### Volume per atom, shear modulus, elastic constant C11 and Poisson's ratio of crystals that contain tin

Here we look at 17 crystals that contain tin. For each one, PET-OMat-S calculations in UPET 0.3.1 gave the volume per atom, shear modulus, elastic constant C11 and Poisson's ratio shown in the table.

\begin{tabular}{lrrrrr}
\hline
crystal & structure & volume per atom (Å³) & shear modulus (GPa) & C11 (GPa) & Poisson's ratio \\
\hline
SnO2 & Pa-3 & 11.548 & 98 & 311.10 & 0.279 \\
TaSi5SnC5 & P3 & 12.374 & 97 & 285.11 & 0.256 \\
Al2SnPbO6 & Fm-3m & 10.859 & 77 & 226.77 & 0.280 \\
YRu3Sn2 & P6/mmm & 19.665 & 58 & 185.96 & 0.315 \\
AuRhSn2 & P-3m1 & 21.358 & 35 & 118.13 & 0.330 \\
CuAuSn2 & P-31m & 21.754 & 34 & 110.37 & 0.288 \\
FeCu5Sn6 & R-3 & 19.067 & 29 & 96.92 & 0.308 \\
La2Zn6Sn3 & P-62m & 22.446 & 29 & 101.21 & 0.294 \\
CdSn3S4 & Pm-3m & 24.025 & 27 & 127.07 & 0.298 \\
Ni2AgSn & Heusler & 14.707 & 27 & 139.15 & 0.406 \\
LaCu3Sn2 & P6/mmm & 20.230 & 26 & 98.63 & 0.344 \\
ZnSn3S4 & Pm-3m & 23.156 & 26 & 122.67 & 0.299 \\
CdSnS2 & R-3m & 22.989 & 22 & 92.08 & 0.337 \\
Si3GeSn2 & P3m1 & 25.918 & 22 & 80.00 & 0.319 \\
MgSnSe3 & R-3 & 25.363 & 20 & 87.24 & 0.333 \\
InAuSn & half-Heusler & 25.552 & 15 & 70.51 & 0.366 \\
InPdSn2 & P-3m1 & 24.908 & 12 & 63.76 & 0.392 \\
\hline
\end{tabular}

- In most cases a crystal with a higher elastic constant C11 than another also has a higher shear modulus.
- An exception is ZnSn3S4: its elastic constant C11 is higher than that of FeCu5Sn6 (122.67 GPa against 96.92 GPa), yet its shear modulus is lower (26 GPa against 29 GPa).
- The highest shear modulus in the table belongs to SnO2 (98 GPa), the lowest to InPdSn2 (12 GPa).